## Calculated volume per atom and minimum direct gap for crystals of two elements

We consider 12 crystals of two elements. Their volume per atom and minimum direct gap were calculated with SIESTA at the AM05 level and are listed below.

```
crystal,structure,volume per atom (Å³),minimum direct gap (eV)
SiO2,fluorite,7.841,1.9
AlN,rock salt,8.329,5.7
Si3N4,Fd-3m,8.347,3.2
ZrO2,fluorite,10.903,3.7
ZrO2,Pca2_1,11.294,3.9
SiO2,P3_121,12.325,6.0
Ta2O5,Cmmm,13.766,2.7
RuS2,Pa-3,14.576,0.7
PtS,P4_2/mmc,18.370,0.3
SiGe,Cm,21.741,0.8
LaF3,ReO3 type,25.354,7.1
SrCl2,fluorite,28.426,5.8
```

SrCl2 shows the largest volume per atom in the table (28.426 Å³), while the smallest belongs to SiO2 (fluorite) (7.841 Å³). The minimum direct gap does not follow the volume per atom in any evident way here.